Below are the band gap and formation energy of 10 crystals that contain gallium. All values come from calculations with rev-vdW-DF2 in CP2K.

```
crystal	band gap (eV)	formation energy (eV/atom)
TaGaSe4 (P2/m)	0.000	-0.564
TaGaCd2Bi4 (Pmm2)	0.000	0.450
Ga2TeSe2 (R3m)	0.000	-0.341
Ca2GaIn (Amm2)	0.000	-0.484
GaIn4Sb2As3 (Cm)	0.000	-0.131
AlGaBN3 (P3m1)	0.520	-0.454
Ga2AsBr (Pmn2_1)	0.712	-0.331
YAl2Ga2InN6 (P1)	1.759	-1.015
LiGaSeS (I2_12_12_1)	2.292	-1.022
Li2Ga2SeS3 (C2)	2.481	-1.085
```

The formation energy mostly runs against the band gap: crystals with a larger band gap generally show a lower formation energy. Compare Ga2AsBr with TaGaSe4: the band gap is larger for Ga2AsBr (0.712 eV) than for TaGaSe4 (0.000 eV), while the formation energy of Ga2AsBr (−0.331 eV/atom) is higher than that of TaGaSe4 (−0.564 eV/atom). This is an exception to the tendency.